Crystals of three elements: minimum direct gap and effective electron mass

We calculated the minimum direct gap and effective electron mass of 9 crystals of three elements with r2SCAN, using GPAW. The results are summarized in the table. Before these calculations, all structures were relaxed with PBE. The mean atomic mass in the table follows from the chemical formula alone.

| crystal | mean atomic mass (u) | minimum direct gap (eV) | electron mass (mₑ) |
|---|---|---|---|
| B2PN (R3m) | 16.7 | 1.51 | 0.40 |
| GeC2O6 (C222) | 21.4 | 4.64 | 0.67 |
| Mg2GeO4 (P-3m1) | 26.5 | 4.02 | 0.39 |
| MgZn3O4 (Amm2) | 35.6 | 1.70 | 0.25 |
| BaSnF6 (R-3) | 46.3 | 6.47 | 0.78 |
| CsNaF2 (R-3m) | 48.5 | 6.25 | 0.45 |
| Hf2GeO6 (C222) | 58.4 | 5.02 | 0.62 |
| LuYO3 (R32) | 62.4 | 4.84 | 0.45 |
| KLuS2 (R-3m) | 69.5 | 3.63 | 0.53 |

- In most cases, a crystal whose minimum direct gap is larger also has a larger effective electron mass.
- Compare CsNaF2 with GeC2O6: the minimum direct gap is 6.25 eV for CsNaF2 and 4.64 eV for GeC2O6, so CsNaF2 has the larger minimum direct gap. Its effective electron mass, however, is smaller, 0.45 mₑ against 0.67 mₑ.
- At 6.47 eV, the minimum direct gap of BaSnF6 is the largest in the set. At the other end is B2PN, with 1.51 eV.